A table of point defects in crystals that contain silver with their density of states near the Fermi level and defect formation energy

The table lists 12 point defects in crystals that contain silver with their density of states near the Fermi level and defect formation energy, calculated with PBEsol in SIESTA.

```
crystal     crystal structure                                                                   defect  DOS within 0.4 eV of the Fermi level (states/eV per atom)  defect formation energy (eV)
Mg6AgAu                P4/mmm                                             Ag vacancy, cell of 31 atoms                                                       0.33                         1.275
TiTaAl3Ag3               Pmm2  Ta-on-Ag antisite (next to 4 Ag, 6 Al, 2 Ta and 2 Ti), cell of 32 atoms                                                       0.68                        −0.270
Fe3Ag              Cu3Au type                                      Fe-on-Ag antisite, cell of 32 atoms                                                       0.97                         0.742
In2Ag9Sn                 Cmmm                                        Sn interstitial, cell of 25 atoms                                                       0.27                         3.101
Ag2F                CdI2 type                                        Ag interstitial, cell of 28 atoms                                                       0.14                         3.137
Li3Ag                   Fm-3m                       Ag-on-Li antisite (next to 8 Li), cell of 32 atoms                                                       0.36                         0.211
Ag3Pt              Cu3Au type                                      Pt-on-Ag antisite, cell of 32 atoms                                                       0.37                         0.118
ZnAgPt2                  Pmmm  H interstitial, +1% biaxial strain in the (100) plane, cell of 33 atoms                                                       0.34                        −0.277
TaAgS3                   Cmcm                                      Ta-on-Ag antisite, cell of 30 atoms                                                       0.26                         1.039
AgAu2                   P-3m1                                         O interstitial, cell of 28 atoms                                                       0.30                         1.483
CaAg                     Cmcm                                             Ag vacancy, cell of 23 atoms                                                       0.56                         0.370
LiAg3                P6_3/mmc                                             Li vacancy, cell of 23 atoms                                                       0.27                         1.153
```

Comparing any two crystals, the one with the higher defect formation energy usually has the lower density of states near the Fermi level. For the Fe-on-Ag antisite in Fe3Ag and the H interstitial in ZnAgPt2, the defect formation energy is 0.742 eV and −0.277 eV, and the density of states near the Fermi level is 0.97 states/eV per atom and 0.34 states/eV per atom. Here the crystal with the higher defect formation energy has the higher density of states near the Fermi level, against the tendency. The O interstitial in AgAu2 and the Ta-on-Ag antisite in TaAgS3 form a further exception: the O interstitial in AgAu2 has the higher defect formation energy (1.483 eV against 1.039 eV), yet its density of states near the Fermi level of 0.30 states/eV per atom is higher than the 0.26 states/eV per atom of the Ta-on-Ag antisite in TaAgS3. The Fe-on-Ag antisite in Fe3Ag has the highest density of states near the Fermi level in the table, 0.97 states/eV per atom, and the Ag interstitial in Ag2F the lowest, 0.14 states/eV per atom.